Survey of crystals that contain nitrogen: volume per atom and minimum direct gap

This table gives calculated volume per atom and minimum direct gap for 8 crystals that contain nitrogen. The method is PBE, and the program is CP2K 2026.2.

| crystal | volume per atom (Å³) | minimum direct gap (eV) |
|---|---|---|
| Y2AlN3 (P6_3mc) | 15.878 | 2.30 |
| CaCN2 (R-3m) | 14.946 | 4.39 |
| Hf2GeN4 (P2_1/m) | 14.834 | 1.55 |
| SrZn2N2 (P-3m1) | 13.986 | 0.37 |
| YSc3GaN5 (Cm) | 11.992 | 1.20 |
| GaN (zinc blende) | 11.913 | 1.45 |
| Sc4In2BN7 (Imm2) | 11.683 | 0.50 |
| TaNb3N4 (Pmm2) | 11.023 | 0.63 |

The volume per atom and the minimum direct gap tend to rise together: a larger volume per atom usually comes with a larger minimum direct gap. The tendency does not hold for SrZn2N2 and GaN. The volume per atom of SrZn2N2 is larger (13.986 Å³ against 11.913 Å³), but its minimum direct gap is smaller (0.37 eV against 1.45 eV).